**Calculated mean nearest-neighbour distance and band gap for crystals of space group Fdd2**

Calculated mean nearest-neighbour distance and band gap for 8 crystals of space group Fdd2 (PBEsol, VASP). Mean atomic mass comes straight from the formula, not from the calculations.

| crystal | mean nearest-neighbour distance (Å) | mean atomic mass (u) | band gap (eV) |
|---|---|---|---|
| NbVN2 | 2.09 | 42.97 | 0.0 |
| ZrP2S6 | 2.08 | 38.39 | 2.0 |
| NaLiH4N2 | 1.34 | 7.75 | 2.2 |
| Cs2Te | 3.70 | 131.14 | 1.9 |
| Co4BC | 1.88 | 43.09 | 0.0 |
| TiSiGe | 2.57 | 49.53 | 0.0 |
| Nb3AsP2 | 2.53 | 69.26 | 0.0 |
| Sc2O3 | 2.06 | 27.58 | 2.6 |

The mean atomic mass broadly runs against the band gap: a larger band gap usually comes with a lower mean atomic mass. Cs2Te goes against this: its band gap is larger than that of NbVN2 (1.9 eV against 0.0 eV), yet its mean atomic mass of 131.14 u is higher than the 42.97 u of NbVN2.

As a rule, PBEsol underestimates band gaps relative to measurement.